# A table of gap between filled and empty levels and maximum atomic spin moment for point defects in crystals that contain nitrogen

Below are 9 point defects in crystals that contain nitrogen. For each one the table gives the gap between filled and empty levels and maximum atomic spin moment, as calculated with HSE03 in VASP 6.6.1. The structures used here had been relaxed beforehand with a different method, PBE.

```
crystal,crystal structure,defect,gap between filled and empty levels (eV),max. spin moment of an atom (μB)
YAlIn2N4,P3m1,"In vacancy (site 2 of 2), +1.5% biaxial strain in the (0001) plane, cell of 31 atoms",0.8,0.554
Sn3N4,Fd-3m,"Sn vacancy (6-fold site), cell of 27 atoms",0.0,0.537
Si5GeN8,R-3m,"Si vacancy (6-fold site), cell of 27 atoms",0.0,0.486
Li4IN,R-3m,"Li vacancy (6-fold site), cell of 23 atoms",0.0,0.397
Li4ZnH3N3,Imm2,16.7% C,0.9,0.374
BaSi6N8,Imm2,"C-doped, cell of 30 atoms",1.7,0.356
ScAl5N6,R3,"C-doped, cell of 24 atoms",0.6,0.281
ScAlN2,P3m1,"S-doped, cell of 36 atoms",0.0,0.182
AlN,–,"N vacancy, sheet, cell of 31 atoms",0.4,0.028
```

The table spans maximum atomic spin moment values from 0.028 μB for the N vacancy in AlN up to 0.554 μB for the In vacancy in YAlIn2N4. For these crystals, gap between filled and empty levels and maximum atomic spin moment do not follow each other in any clear way. Of the crystals listed, 4 contain aluminium. Their mean maximum atomic spin moment is 0.261 μB, while the others have a mean of 0.430 μB.